Films with (110) faces that contain arsenic: mean nearest-neighbour distance, work function and surface energy

The mean nearest-neighbour distance, work function and surface energy given here for 8 films with (110) faces that contain arsenic are computed values. They come from PBE calculations carried out with VASP.

```
crystal,crystal structure,film,mean nearest-neighbour distance (Å),work function (eV),surface energy (J/m²)
LaAs(110),rock salt,10.9 Å,3.0161,3.34,1.1
AlBAs2(110),C2/m,10.5 Å,2.0764,4.73,0.9
Ga2AsP(110),C2/m,7.6 Å,2.3787,5.09,0.8
BAs(110),zinc blende,5.1 Å,2.0552,5.50,1.5
NiAs2(110),fluorite,8.3 Å,2.4256,4.69,0.6
TaAs2(110),C2/m,9.5 Å,2.6188,5.02,1.3
MoAs(110),Pnma,8.9 Å,2.4845,4.52,1.8
RuOsAs4(110),P2/m,8.0 Å,2.4121,4.88,1.3
```

The work function of BAs(110) is the largest in this set, at 5.50 eV. At the other end, LaAs(110) has a work function of 3.34 eV. The work function generally decreases with increasing mean nearest-neighbour distance. This holds for most, though not necessarily all, of the crystals. Compare TaAs2(110) with AlBAs2(110). The mean nearest-neighbour distance is 2.6188 Å for TaAs2(110) and 2.0764 Å for AlBAs2(110). The work function, however, is 5.02 eV for TaAs2(110) and 4.73 eV for AlBAs2(110), so that of TaAs2(110) is larger.